## Nitrogen-doped crystals: gap between filled and empty levels, maximum atomic spin moment and distance to the site's neighbours

For 8 nitrogen-doped crystals, the gap between filled and empty levels, maximum atomic spin moment and distance to the site's neighbours were calculated with r2SCAN in the unnamed code and are given in the table.

```
crystal    crystal structure                     defect  gap between filled and empty levels (eV)  max. spin moment of an atom (μB)  mean distance to neighbours (Å)
Na3InP2O8               C2/m  N-doped, cell of 42 atoms                                       1.6                             0.557                             1.64
TiSiC2                  P3m1  N-doped, cell of 48 atoms                                       0.0                             0.104                             1.95
Li2GeO3               Cmc2_1  N-doped, cell of 36 atoms                                       1.5                             0.578                             1.97
ScAlIn2O6              P-6m2  N-doped, cell of 30 atoms                                       2.3                             0.649                             1.98
Al4SnO8                 C2/m  N-doped, cell of 39 atoms                                       1.4                             0.528                             2.01
MgZn2O3                 Pmm2  N-doped, cell of 48 atoms                                       0.9                             0.585                             2.01
MgZnO2                  P3m1  N-doped, cell of 36 atoms                                       0.9                             0.522                             2.02
SnO2                I4_1/amd  N-doped, cell of 30 atoms                                       2.1                             0.731                             2.12
```

- Of all entries, N-doped SnO2 has the largest maximum atomic spin moment, at 0.731 μB, and N-doped TiSiC2 the smallest, at 0.104 μB.
- Gap between filled and empty levels and maximum atomic spin moment tend to rise together in this table.
- N-doped Na3InP2O8 and N-doped MgZn2O3 do not fit. The gap between filled and empty levels is larger for N-doped Na3InP2O8 (1.6 eV against 0.9 eV), while the maximum atomic spin moment of N-doped Na3InP2O8 is smaller (0.557 μB against 0.585 μB).